Transverse speed of sound, Poisson's ratio, elastic constant C12 and longitudinal speed of sound of crystals of two elements

Here, 9 crystals of two elements are listed with their transverse speed of sound, Poisson's ratio, elastic constant C12 and longitudinal speed of sound. Each value was computed with PET-MAD-S 1.6+D3(BJ) in UPET.

```
crystal    structure  transverse speed of sound (km/s)  Poisson's ratio  C12 (GPa)  longitudinal speed of sound (km/s)
BeTe        wurtzite                               2.7           0.2316       35.0                               4.571
Sn3N4         P6_3/m                               2.3           0.3821      112.1                               5.174
SrSe       rock salt                               2.6           0.2204       14.3                               4.390
CdSe     zinc blende                               1.6           0.3682       44.9                               3.531
BN          wurtzite                              10.4           0.1158      128.3                              15.775
CaSe       rock salt                               3.0           0.2206       18.1                               5.089
InAs        wurtzite                               2.2           0.3042       44.3                               4.069
SrS        rock salt                               3.1           0.2290       19.0                               5.306
GaSb        wurtzite                               2.4           0.2475       35.1                               4.093
```

Of all crystals in the table, Sn3N4 has the highest Poisson's ratio, at 0.3821. BN has the lowest Poisson's ratio, at 0.1158. Most crystals with a higher transverse speed of sound show a lower Poisson's ratio. This does not have to hold for every pair. The trend does not hold for SrS and SrSe. SrS has a transverse speed of sound of 3.1 km/s, while SrSe has 2.6 km/s. However, SrS has a Poisson's ratio of 0.2290, which is higher than the 0.2204 of SrSe.